Change in volume per atom and distance to the site's neighbours of point defects in crystals that contain lead

The table lists the change in volume per atom and distance to the site's neighbours of 19 point defects in crystals that contain lead. The values were calculated with PBE in VASP.

| crystal | crystal structure | defect | change in volume (%) | mean distance to neighbours (Å) |
|---|---|---|---|---|
| MgPbSeS | R3m | Sb-doped, cell of 28 atoms | 2.121 | 2.9158 |
| SnPbSe2 | R-3m | Sb-doped, cell of 28 atoms | 0.746 | 2.9388 |
| Pb6Te5Se | C2/m | Sb-doped, cell of 24 atoms | −0.945 | 3.1817 |
| K2Pb2SbP | P3m1 | Ge-doped, cell of 24 atoms | 0.914 | 2.8812 |
| InPbTe2 | R-3m | 25% Cl | 2.159 | 3.2469 |
| EuPb3Te4 | Pm-3m | 25% Sb | −1.714 | 3.2684 |
| PbTe | rock salt | I-doped, cell of 32 atoms | 0.924 | 3.4147 |
| Ni3SnPbS2 | R-3m | Cu-doped, cell of 28 atoms | −3.475 | 2.6981 |
| Sn4PbSe5 | I4/mmm | 20% As | −2.575 | 2.9788 |
| PbS | rock salt | 6.25% In | −0.579 | 2.9355 |
| ZrTiPb2O6 | I4mm | 25% Bi | −0.359 | 2.3812 |
| SnPb6S7 | R-3m | 14.3% P | −1.449 | 2.9067 |
| Ba3Sr3Pb2O2 | P-4m2 | 8.33% Ca | −0.551 | 2.5030 |
| CdSnPb4Te6 | P-3m1 | Sb-doped, cell of 36 atoms | 0.385 | 3.1547 |
| Si5PbC6 | P3m1 | P-doped, cell of 36 atoms | 3.170 | 2.2271 |
| Ag5Pb2O6 | P-31m | 25% Al | −6.766 | 1.9926 |
| TaAlPb2O6 | P4/mmm | N-doped, cell of 30 atoms | 0.308 | 2.0255 |
| Nb6SnPb | Pm-3 | Mg-doped, cell of 32 atoms | −0.233 | 2.9754 |
| SiPbC2 | P3m1 | 25% N | 6.220 | 1.7374 |

Among these crystals, the change in volume per atom is largest for SiPbC2 with 25% N and smallest for Ag5Pb2O6 with 25% Al. The values are 6.220 % and −6.766 %. Knowing the change in volume per atom of a crystal in this table says little about its distance to the site's neighbours.